### Crystals of three elements: calculated bulk modulus, shear modulus and mean nearest-neighbour distance

For 17 crystals of three elements we calculated the bulk modulus, shear modulus and mean nearest-neighbour distance with MACE-MPA-0, using MACE. The results are collected in the table below.

| crystal | structure | bulk modulus (GPa) | shear modulus (GPa) | mean nearest-neighbour distance (Å) |
|---|---|---|---|---|
| LiMg2Ag | Heusler | 40.8 | 23.5 | 2.89 |
| SiGe2Pb3 | P3m1 | 37.8 | 13.7 | 2.72 |
| TiNbRu4 | F-43m | 230.2 | 46.3 | 2.68 |
| PdGeAs | half-Heusler | 83.4 | 11.5 | 2.64 |
| NbRu4Mo | C2/m | 309.7 | 57.6 | 2.61 |
| LiIn2Cu3 | P6_3/mmc | 53.5 | 8.1 | 2.56 |
| Li2MgP | Pnma | 39.7 | 25.4 | 2.54 |
| GaAlP2 | P3m1 | 87.4 | 43.7 | 2.38 |
| CoPdSi2 | P2_1 | 197.1 | 55.6 | 2.38 |
| Zr3Ti4N7 | R3m | 255.5 | 137.8 | 2.19 |
| HfVN2 | P4/mmm | 239.0 | 106.0 | 2.18 |
| VWN2 | P-6m2 | 336.3 | 154.3 | 2.11 |
| TiGeO3 | cubic perovskite | 157.1 | 59.9 | 2.11 |
| TaNb3O8 | C2/m | 229.4 | 71.8 | 2.02 |
| GeSiO3 | cubic perovskite | 246.5 | 114.6 | 1.96 |
| ReW2O9 | P-3m1 | 204.3 | 111.0 | 1.91 |
| TiCrH | Amm2 | 153.9 | 56.5 | 1.83 |

Sorting by shear modulus and by mean nearest-neighbour distance gives broadly opposite orders, since crystals with a higher shear modulus tend to have a smaller mean nearest-neighbour distance. When Zr3Ti4N7 and TiCrH are compared, the tendency is reversed: Zr3Ti4N7 has the higher shear modulus, 137.8 GPa against 56.5 GPa, yet its mean nearest-neighbour distance is larger, 2.19 Å against 1.83 Å. Although the shear modulus of NbRu4Mo (57.6 GPa) almost matches that of TiCrH (56.5 GPa), the mean nearest-neighbour distance does not: 2.61 Å against 1.83 Å. Of the crystals listed, LiMg2Ag has the largest mean nearest-neighbour distance (2.89 Å) and TiCrH has the smallest mean nearest-neighbour distance (1.83 Å).